Here you will find calculated values of the maximum atomic spin moment and substitution energy for 9 iron-doped crystals. The calculations were done with PBE+D3(BJ) in VASP.

\begin{tabular}{lrrrr}
\hline
crystal & crystal structure & defect & max. spin moment of an atom (μB) & substitution energy (eV) \\
\hline
WMoSe4 & P-6m2 & Fe-doped, −1.6\% biaxial strain in the (0001) plane, cell of 24 atoms & 1.9 & 2.3 \\
W2Mo2Se5S3 & P3m1 & Fe-doped, cell of 36 atoms & 1.3 & 2.6 \\
WMoSe2S2 & P3m1 & Fe-doped, cell of 24 atoms & 1.8 & 2.5 \\
NbWSe2S2 & P3m1 & Fe-doped, cell of 24 atoms & 1.5 & 1.4 \\
W2SeS3 & C2/m & Fe-doped, cell of 24 atoms & 1.8 & 2.4 \\
Mo2SeS3 & P-6m2 & Fe-doped, cell of 36 atoms & 1.3 & 2.5 \\
Ga4Se3S & P3m1 & Fe-doped, cell of 48 atoms & 2.8 & 1.6 \\
Mo2Se3S & P3m1 & Fe-doped, cell of 24 atoms & 1.9 & 2.3 \\
W3MoS8 & Imm2 & Fe-doped, cell of 48 atoms & 1.2 & 3.0 \\
\hline
\end{tabular}

Looking at the substitution energy and the maximum atomic spin moment side by side, one tends to fall as the other rises. Fe-doped WMoSe4 and Fe-doped NbWSe2S2 go against this tendency. The substitution energy of Fe-doped WMoSe4 (2.3 eV) is higher than that of Fe-doped NbWSe2S2 (1.4 eV), yet its maximum atomic spin moment (1.9 μB) is larger than the maximum atomic spin moment of Fe-doped NbWSe2S2 (1.5 μB). If the table is split into the 6 crystals that contain molybdenum and the rest, the mean substitution energy is 2.5 eV for the first group and 1.8 eV for the second. The substitution energy ranges from 1.4 eV for Fe-doped NbWSe2S2 to 3.0 eV for Fe-doped W3MoS8.

All defects are treated as neutral. Their energies refer to atoms exchanged with the pure elements.